**Calculated gap between filled and empty levels and outward shift of the neighbours of oxygen vacancies**

We calculated the gap between filled and empty levels and outward shift of the neighbours of 7 oxygen vacancies with PBE, using VASP 6.6.1, and collected the results in this table.

| crystal | crystal structure | defect | gap between filled and empty levels (eV) | mean outward shift of neighbours (Å) |
|---|---|---|---|---|
| TiO2 | Pnma | O vacancy (3-fold site), cell of 23 atoms | 0.204 | 0.0 |
| Mg2CdO3 | I-4m2 | O vacancy (next to 4 Mg), cell of 29 atoms | 0.346 | 0.1 |
| MnO | R-3m | O vacancy, cell of 27 atoms | 0.590 | -0.1 |
| AlIn2Cu3O6 | C2/m | O vacancy (next to 2 Al, 1 Cu and 1 In), cell of 35 atoms | 1.105 | -0.1 |
| GeSnO4 | I4_1md | O vacancy (next to 1 Ge and 2 Sn), cell of 35 atoms | 1.114 | -0.1 |
| Sc2Si2O7 | C2/m | O vacancy (site 3 of 3), cell of 32 atoms | 2.399 | -0.2 |
| TiSi2O6 | C222 | O vacancy (next to 1 Si and 1 Ti), cell of 35 atoms | 2.497 | -0.3 |

The O vacancy in Mg2CdO3 comes out on top for outward shift of the neighbours with 0.1 Å, while the O vacancy in TiSi2O6 sits at the bottom with -0.3 Å. On the whole, a larger outward shift of the neighbours goes along with a smaller gap between filled and empty levels in this table. Not every pair fits. The outward shift of the neighbours of the O vacancy in Mg2CdO3 is larger than that of the O vacancy in TiO2 (0.1 Å against 0.0 Å), and still the gap between filled and empty levels of the O vacancy in Mg2CdO3 is larger (0.346 eV against 0.204 eV).